Computed density and mean nearest-neighbour distance for crystals that contain tungsten

We ran MACE-MPA-0 in MACE 0.3.16 on 8 crystals that contain tungsten. What came out is the density and mean nearest-neighbour distance you see in the table. Everything is calculated except the mean atomic mass. That one you read off the formula.

<table>
<tr><th>crystal</th><th>structure</th><th>density (g/cm³)</th><th>mean nearest-neighbour distance (Å)</th><th>mean atomic mass (u)</th></tr>
<tr><td>Re2WO9</td><td>P4/mmm</td><td>7.0</td><td>1.90</td><td>58</td></tr>
<tr><td>W3MoO12</td><td>Pmmm</td><td>6.1</td><td>1.93</td><td>52</td></tr>
<tr><td>TaWCO</td><td>P3m1</td><td>12.9</td><td>2.07</td><td>98</td></tr>
<tr><td>Sr2PtWO6</td><td>I4/m</td><td>7.6</td><td>2.12</td><td>65</td></tr>
<tr><td>WMo5C6</td><td>Amm2</td><td>9.9</td><td>2.19</td><td>61</td></tr>
<tr><td>Ti3Al4W9</td><td>C2</td><td>12.7</td><td>2.56</td><td>119</td></tr>
<tr><td>FeW</td><td>Cmmm</td><td>14.7</td><td>2.58</td><td>120</td></tr>
<tr><td>W3Mo</td><td>P4_2/mmc</td><td>16.6</td><td>2.60</td><td>162</td></tr>
</table>

The mean nearest-neighbour distance runs from 1.90 Å for Re2WO9 up to 2.60 Å for W3Mo. Now compare the mean nearest-neighbour distance with the mean atomic mass. A larger mean nearest-neighbour distance mostly comes with a higher mean atomic mass. But look at WMo5C6 and TaWCO. WMo5C6 has the larger mean nearest-neighbour distance, 2.19 Å against 2.07 Å. Yet its mean atomic mass is lower: 61 u against 98 u.